We report the minimum optical phonon frequency, density, elastic constant C33 and shear modulus of 11 crystals of three elements. All values were computed with PET-OMat-S in UPET 0.3.1.

| crystal | structure | min. optical phonon at Γ (cm⁻¹) | density (g/cm³) | C33 (GPa) | shear modulus (GPa) |
|---|---|---|---|---|---|
| CrInO3 | R3c | 141.3 | 6.18 | 226 | 85.7 |
| TiGaRu2 | P4/mmm | 120.5 | 9.36 | 327 | 89.2 |
| GeSn5N8 | R-3m | 102.3 | 7.06 | 366 | 99.5 |
| Mn3Cu3Sn2 | P4mm | 94.4 | 8.43 | 148 | 46.3 |
| Cu2RhIr | P3m1 | 78.0 | 13.15 | 320 | 90.7 |
| In4NiPd | P4/mmm | 77.3 | 8.09 | 107 | 26.3 |
| TiAgGe | P-62m | 60.2 | 7.43 | 129 | 41.2 |
| LiMg10Pb | P-62m | 57.5 | 2.74 | 56 | 15.0 |
| Ru4SiGe | P-6 | 57.1 | 9.89 | 323 | 70.3 |
| TaSnS8 | P422 | 45.5 | 4.14 | 79 | 24.1 |
| WSO6 | P4/mmm | −727.6 | 5.14 | 448 | 113.0 |

We observe a positive trend between the shear modulus and the elastic constant C33. Exceptions may occur. The trend does not hold for CrInO3 and Ru4SiGe. CrInO3 has a shear modulus of 85.7 GPa, which is higher than the 70.3 GPa of Ru4SiGe. Its elastic constant C33 of 226 GPa is still lower than the 323 GPa of Ru4SiGe. WSO6 has the highest elastic constant C33 in the table, at 448 GPa. LiMg10Pb has the lowest, at 56 GPa. In the table, imaginary phonon frequencies are listed as negative values. Their presence shows that the structure is unstable as given.